# Crystals that contain ruthenium and their calculated densities of states near the Fermi level

The table below lists the densities of states near the Fermi level of 8 crystals that contain ruthenium, as calculated with r2SCAN in GPAW. The geometries were not optimized anew: they had been relaxed beforehand with PBE. It should be kept in mind that the mean atomic mass follows from the formula alone and is not a computed result.

```
crystal,structure,DOS within 0.2 eV of the Fermi level (states/eV per atom),mean atomic mass (u)
NiRuBi2,P-3m1,0.65,144.4
Ti2TaRu3Ge3,Amm2,0.51,88.6
NbAl2Ru3,P-3m1,0.43,75.0
Al4CuRu,I422,0.48,45.4
CoNiRuSi6,P3m1,0.35,43.0
Al3NiRu2,P-3m1,0.22,57.0
Al2Ni2PtRu,P4mm,0.87,77.9
ScRu3C,Pm-3m,0.55,72.0
```

On the whole, crystals with a higher density of states near the Fermi level also have a higher mean atomic mass. The tendency does not hold in every case. Compare Al4CuRu and NbAl2Ru3: the former has the higher density of states near the Fermi level (0.48 states/eV per atom against 0.43 states/eV per atom), but its mean atomic mass is lower (45.4 u against 75.0 u).